All entries in the table below, the basal-plane product of resistivity and mean free path and basal-plane Drude plasma energy of 13 crystals that contain tantalum, are results of calculations with PBEsol performed in VASP 6.6.1.

```
crystal            basal-plane product of resistivity and mean free path (×10⁻¹⁶ Ω m²)  basal-plane Drude plasma energy (eV)
TaVCN (P-6m2)                                                                   18.113                                   3.7
Zr2Ta2CN (P3m1)                                                                 15.519                                   3.0
Ta2Nb2CN (P3m1)                                                                 12.328                                   4.8
TiTaVC3 (P3m1)                                                                  11.449                                   4.7
TaNbVC3 (P3m1)                                                                   8.985                                   5.4
TaSiN2 (P3m1)                                                                    8.802                                   3.7
TaAu (P4/nmm)                                                                    7.811                                   5.0
TaNbRu2 (P4/mmm)                                                                 7.777                                   5.9
TaNb2Ru3 (P4/mmm)                                                                7.280                                   5.7
TiTaCN (P4/mmm)                                                                  7.173                                   7.6
Ta2Ru (I4/mmm)                                                                   7.031                                   6.2
TaRh (P4/nmm)                                                                    6.444                                   6.4
Ta3W (P4/mmm)                                                                    4.860                                   8.3
```

There is a general tendency for the basal-plane product of resistivity and mean free path to be smaller where the basal-plane Drude plasma energy is higher. A counterexample is provided by Ta2Nb2CN and TaSiN2. With a basal-plane Drude plasma energy of 4.8 eV, Ta2Nb2CN lies above TaSiN2 at 3.7 eV, but its basal-plane product of resistivity and mean free path, at 12.328 ×10⁻¹⁶ Ω m², is larger than the 8.802 ×10⁻¹⁶ Ω m² found for TaSiN2.

These results say nothing about whether the crystals can all be made. Some of them exist only on paper.